### Films with (010) faces: surface energy and mean nearest-neighbour distance

For 16 films with (010) faces, the table reports the surface energy and mean nearest-neighbour distance, computed at the PET-OMat-S level in UPET 0.3.1.

```
crystal,crystal structure,film,surface energy (J/m²),mean nearest-neighbour distance (Å)
CaLa5(010),C2/m,5.6 Å,0.731,3.499
Mg2CdHgTe4(010),Cm,7.0 Å,0.245,2.788
ZrGe(010),Pnma,7.9 Å,1.442,2.669
In3As2P(010),Imm2,12.8 Å,0.452,2.608
Al3Cu(010),R-3m,4.2 Å,1.049,2.606
ZnPd2(010),Pnma,8.4 Å,1.281,2.588
In4SbAsP2(010),Cm,4.3 Å,0.355,2.579
Al3Ni(010),C2/m,6.9 Å,1.117,2.556
Fe5Co(010),Cmmm,12.0 Å,2.541,2.453
TaVP2(010),Imm2,8.2 Å,2.535,2.406
NiGe(010),Pmmn,6.7 Å,1.117,2.378
Ni2Ge(010),Pnma,7.7 Å,1.567,2.375
Y2Sc3N5(010),Immm,9.3 Å,1.008,2.237
CuAsS(010),Pnma,5.6 Å,0.385,2.224
Ni3P2Cl2(010),C2/m,7.9 Å,0.400,2.189
Si5GeC2(010),Cm,14.2 Å,1.018,1.900
```

No systematic connection between the mean nearest-neighbour distance and the surface energy is apparent in these data. Of the crystals listed, CaLa5(010) has the largest mean nearest-neighbour distance (3.499 Å) and Si5GeC2(010) the smallest (1.900 Å). Although their mean nearest-neighbour distance is almost equal, 2.406 Å for TaVP2(010) and 2.378 Å for NiGe(010), the surface energy differs markedly: 2.535 J/m² against 1.117 J/m².